Calculated outward shift of the neighbours and maximum shift of a host atom of point defects in crystals that contain oxygen

Calculations with PBEsol in VASP give the outward shift of the neighbours and maximum shift of a host atom of the 11 point defects in crystals that contain oxygen shown in the table.

```
crystal     crystal structure                                             defect  mean outward shift of neighbours (Å)  max. shift of a host atom (Å)
Zn2CdO3                  P3m1         Zn vacancy (site 3 of 4), cell of 35 atoms                                  0.27                            0.3
GaInO3                     Cm  In-on-Ga antisite (6-fold site), cell of 30 atoms                                  0.13                            0.2
TaNbO5                   P2/m          O vacancy (site 2 of 6), cell of 27 atoms                                  0.08                            0.3
Zr3HfO8                 P-4m2                Zr-on-Hf antisite, cell of 48 atoms                                  0.02                            0.0
Bi2SeO2                I4/mmm                Se-on-Bi antisite, cell of 25 atoms                                 -0.05                            0.2
Y2TaNbO8                   C2          Y vacancy (site 2 of 2), cell of 23 atoms                                  0.15                            0.3
Ti4PbP6O24                R-3         Ti vacancy (site 2 of 2), cell of 34 atoms                                  0.27                            0.5
Sr3AlO                  Pm-3m                        O vacancy, cell of 39 atoms                                  0.12                            0.1
TiFe2PbO6                  R3  Ti-on-Fe antisite (site 2 of 2), cell of 40 atoms                                 -0.06                            0.1
LaScO3                   Pnma                La-on-Sc antisite, cell of 40 atoms                                  0.19                            0.3
ZrHf2TiO8                  P2  Zr-on-Hf antisite (site 2 of 2), cell of 36 atoms                                  0.02                            0.0
```

The maximum shift of a host atom broadly follows the outward shift of the neighbours: crystals whose outward shift of the neighbours is larger mostly have a larger maximum shift of a host atom. Although the outward shift of the neighbours of the In-on-Ga antisite in GaInO3 is larger than that of the O vacancy in TaNbO5 (0.13 Å against 0.08 Å), its maximum shift of a host atom is smaller (0.2 Å against 0.3 Å). The comparison of the Zr-on-Hf antisite in Zr3HfO8 with the Ti-on-Fe antisite in TiFe2PbO6 also runs counter to the tendency. The outward shift of the neighbours of the Zr-on-Hf antisite in Zr3HfO8 is larger (0.02 Å against -0.06 Å), while its maximum shift of a host atom (0.0 Å) is smaller than that of the Ti-on-Fe antisite in TiFe2PbO6 (0.1 Å).